# A table of crystals of three elements and their density of states near the Fermi level and mean nearest-neighbour distance

Here are 10 crystals of three elements with their density of states near the Fermi level and mean nearest-neighbour distance. None of these numbers were measured. They come from PBEsol calculations run in VASP.

```
crystal  structure  DOS within 0.2 eV of the Fermi level (states/eV per atom)  mean nearest-neighbour distance (Å)
CdCu4O5         Cm                                                       0.93                                 1.95
PC2N        P222_1                                                       0.07                                 1.62
ScTiN2        R-3m                                                       0.32                                 2.14
MgZnNi        Imma                                                       0.44                                 2.56
NbGaO2        R-3m                                                       0.36                                 2.12
InAu3Sb       P2/m                                                       0.35                                 2.77
SiGe2Sn        R3m                                                       0.06                                 2.46
ZnAl2O4     I4/mmm                                                       0.09                                 1.78
NbVC        P4/nmm                                                       0.44                                 2.05
TiAgSi2     P4/nmm                                                       0.45                                 2.63
```

At the top for mean nearest-neighbour distance stands InAu3Sb, with 2.77 Å. At the bottom stands PC2N, with 1.62 Å. Knowing the density of states near the Fermi level of a crystal in this table tells you little about its mean nearest-neighbour distance.